Maximum zone-centre phonon frequency without LO shift, electronic permittivity and mean nearest-neighbour distance across a set of crystals of three elements

The 7 crystals of three elements in the following table are characterised by their maximum zone-centre phonon frequency without LO shift, electronic permittivity and mean nearest-neighbour distance, each value being the result of a calculation with PBEsol in VASP.

| crystal | max. phonon at Γ, no LO shift (cm⁻¹) | electronic relative permittivity | mean nearest-neighbour distance (Å) |
|---|---|---|---|
| GeCO4 (F-43m) | 1243.62 | 2.591 | 1.43 |
| TiGe3O8 (P2/m) | 808.81 | 5.189 | 1.90 |
| ZrSiO4 (R-3m) | 621.98 | 6.026 | 1.95 |
| InAlN2 (I-42d) | 695.73 | 6.176 | 1.96 |
| SrCu2O2 (I4_1/amd) | 611.88 | 6.201 | 1.95 |
| PbZrO3 (cubic perovskite) | 556.25 | 6.954 | 2.24 |
| Si2GeC3 (P6_3mc) | 916.13 | 7.451 | 1.90 |

A tendency can be seen between the two properties, in that a larger mean nearest-neighbour distance usually comes with a lower maximum zone-centre phonon frequency without LO shift. A departure from this tendency is seen for InAlN2 and SrCu2O2. Of the two, InAlN2 has the larger mean nearest-neighbour distance, 1.96 Å compared with 1.95 Å, whereas its maximum zone-centre phonon frequency without LO shift, 695.73 cm⁻¹, is higher than the 611.88 cm⁻¹ of SrCu2O2. The mean nearest-neighbour distances range from 1.43 Å for GeCO4 up to 2.24 Å for PbZrO3.